The values in the table are not measured but calculated: density, volume per atom, net spin moment per atom and degree of spin polarisation near the Fermi level for 9 crystals that contain silicon, obtained with PBEsol in VASP.

\begin{tabular}{lrrrrr}
\hline
crystal & structure & density (g/cm³) & volume per atom (Å³) & net moment per atom (μB) & degree of spin polarisation (\%) \\
\hline
Er2ZnSi & P4/mmm & 8.559 & 20.76 & 1.26 & 82.91 \\
CeAu2Si2 & I4/mmm & 10.640 & 18.42 & 0.12 & 71.66 \\
CeDyFe2Si2 & P4mm & 7.597 & 17.14 & 0.80 & 58.87 \\
GdNi2Si2 & I4/mmm & 7.456 & 14.74 & 1.43 & 11.97 \\
GdFe2Si2 & I4/mmm & 7.369 & 14.65 & 1.40 & 1.88 \\
V3PtSi4 & Pm & 7.234 & 13.21 & 0.09 & 6.83 \\
NbCrSiC & R3m & 6.300 & 12.19 & 0.10 & 11.11 \\
Co3Pd3Si2 & Pmmm & 9.418 & 12.17 & 0.39 & 66.76 \\
VMnSi2 & P2\_1 & 5.598 & 12.02 & 0.18 & 2.21 \\
\hline
\end{tabular}

Looking down the degree of spin polarisation near the Fermi level column, the largest value belongs to Er2ZnSi (82.91 %) and the smallest to GdFe2Si2 (1.88 %). On the whole, a higher density goes with a higher degree of spin polarisation near the Fermi level in this table. Not every pair follows this. Although GdFe2Si2 has a higher density than NbCrSiC (7.369 g/cm³ against 6.300 g/cm³), its degree of spin polarisation near the Fermi level is lower (1.88 % against 11.11 %). Compare CeDyFe2Si2 with GdNi2Si2. Their densities are almost equal, 7.597 g/cm³ and 7.456 g/cm³, while their degrees of spin polarisation near the Fermi level differ clearly: 58.87 % against 11.97 %.